**Minimum direct gap, ionisation energy and electron affinity across sheets that contain germanium**

Let me start with what is in the table: 6 sheets that contain germanium and their minimum direct gap, ionisation energy and electron affinity, each value from a SIESTA 5.4.2 calculation with LDA. Just so it's clear where the structures come from, they had been relaxed with r2SCAN+rVV10 beforehand, not with the method used for these values.

```
crystal	form	minimum direct gap (eV)	ionisation energy (eV)	electron affinity (eV)
Sc2Ge2Se5	single layer	1.0	6.2	5.18
Ge2Sb2S5	turned 180°, S over S	0.7	5.6	5.01
TiGeO3	single layer	2.0	5.9	4.18
GeSnS3	2 layers	1.6	5.6	4.02
GeBiSbTe4	single layer	1.0	5.2	4.32
Ge2Sb2Se5	single layer	0.8	5.5	4.91
```

Nothing in the table has an electron affinity above that of Sc2Ge2Se5, 5.18 eV, or below that of GeSnS3, 4.02 eV. As a rough rule in this table, a larger electron affinity goes along with a smaller minimum direct gap, with some exceptions. Take Sc2Ge2Se5 and Ge2Sb2Se5, though. The electron affinity of Sc2Ge2Se5 is larger, 5.18 eV to 4.91 eV, but its minimum direct gap, at 1.0 eV, is larger than the 0.8 eV of Ge2Sb2Se5.